We report the defect formation energy, outward shift of the neighbours and maximum shift of a host atom of 13 point defects in crystals that contain tin. Each value was calculated with PBEsol, as implemented in VASP.

| crystal | crystal structure | defect | defect formation energy (eV) | mean outward shift of neighbours (Å) | max. shift of a host atom (Å) |
|---|---|---|---|---|---|
| TaSnS2 | P6_3/mmc | Sn vacancy, cell of 31 atoms | 1.0 | −0.05 | 0.047 |
| CuAuSn | I4/mmm | Au vacancy, cell of 29 atoms | 1.0 | −0.11 | 0.258 |
| Ni3Sn | Cu3Au type | Sn-on-Ni antisite, cell of 32 atoms | 1.3 | 0.06 | 0.175 |
| GeSn | P-3m1 | Ge vacancy (next to 1 Ge and 3 Sn), cell of 31 atoms | 1.5 | −0.37 | 0.785 |
| TiSn3SeS7 | Cm | Sn vacancy (next to 6 S), cell of 23 atoms | 2.0 | −0.17 | 0.978 |
| Si4GeSnN8 | Pm | N vacancy (site 1 of 8), cell of 27 atoms | 2.4 | −0.10 | 0.575 |
| ZrSnSe2S2 | Cm | Sn-on-Zr antisite (site 2 of 2), cell of 24 atoms | 3.1 | 0.03 | 0.187 |
| GeSnO4 | Pnc2 | O vacancy (next to 2 Ge and 1 Sn), cell of 23 atoms | 4.1 | −0.04 | 0.257 |
| SiGe2SnO8 | P2 | O vacancy (next to 2 Ge and 1 Sn), cell of 23 atoms | 4.4 | −0.05 | 0.175 |
| SiGeSn2O8 | Pm | O vacancy (site 2 of 8), cell of 47 atoms | 4.7 | 0.04 | 0.294 |
| ZnSnN2 | R3m | Sn vacancy, cell of 27 atoms | 5.6 | 0.18 | 0.303 |
| Si3Ge2SnN8 | Pm | Ge vacancy (site 2 of 2), cell of 27 atoms | 8.9 | 0.20 | 0.422 |
| Mg2GeSnN4 | Pc | Ge vacancy, cell of 31 atoms | 9.9 | 0.24 | 0.273 |

The defect formation energy mostly increases together with the outward shift of the neighbours. Compared with the O vacancy in SiGe2SnO8, the Sn-on-Ni antisite in Ni3Sn has a larger outward shift of the neighbours (0.06 Å against −0.05 Å) but a lower defect formation energy (1.3 eV against 4.4 eV), contrary to the trend.

The largest outward shift of the neighbours in the set belongs to the Ge vacancy in Mg2GeSnN4, at 0.24 Å, while the Ge vacancy in GeSn has the smallest outward shift of the neighbours, at −0.37 Å. For the 4 crystals that contain nitrogen, the mean outward shift of the neighbours is 0.13 Å. The remaining crystals average −0.07 Å. All defects are treated as neutral, with energies given for atoms exchanged with the pure elements.